Below are calculated values for 11 crystals of space group Fmmm that contain oxygen. The table gives the density and volume per atom, computed with PBE in VASP. The mean atomic mass is not a result of the calculations. It follows from the formula.

| crystal | density (g/cm³) | volume per atom (Å³) | mean atomic mass (u) |
|---|---|---|---|
| BaSr2O2 | 3.0 | 38.4 | 68.91 |
| La2O | 6.9 | 23.6 | 97.94 |
| Ho2O | 9.1 | 21.0 | 115.29 |
| BiO | 9.0 | 20.8 | 112.49 |
| Hf3Ta2O | 12.3 | 20.6 | 152.23 |
| TeO | 5.9 | 20.4 | 71.80 |
| MgZr2O3 | 3.7 | 19.3 | 42.46 |
| Be2Cd2O | 5.1 | 16.8 | 51.77 |
| Be2SeO4 | 2.4 | 16.1 | 23.00 |
| Si2O | 2.5 | 15.8 | 24.06 |
| Al2O | 2.5 | 15.4 | 23.32 |

The highest density belongs to Hf3Ta2O, at 12.3 g/cm³. The lowest belongs to Be2SeO4, at 2.4 g/cm³. Crystals with a higher mean atomic mass mostly have a higher density as well. BaSr2O2 and MgZr2O3 break the tendency. With 68.91 u, BaSr2O2 has a higher mean atomic mass than MgZr2O3, which has 42.46 u. Yet the density of BaSr2O2, 3.0 g/cm³, is lower than that of MgZr2O3, 3.7 g/cm³. Why is BaSr2O2 less dense than MgZr2O3? Its atoms are heavier, but they need more space. The volume per atom is 38.4 Å³ for BaSr2O2 and 19.3 Å³ for MgZr2O3. This explains the result.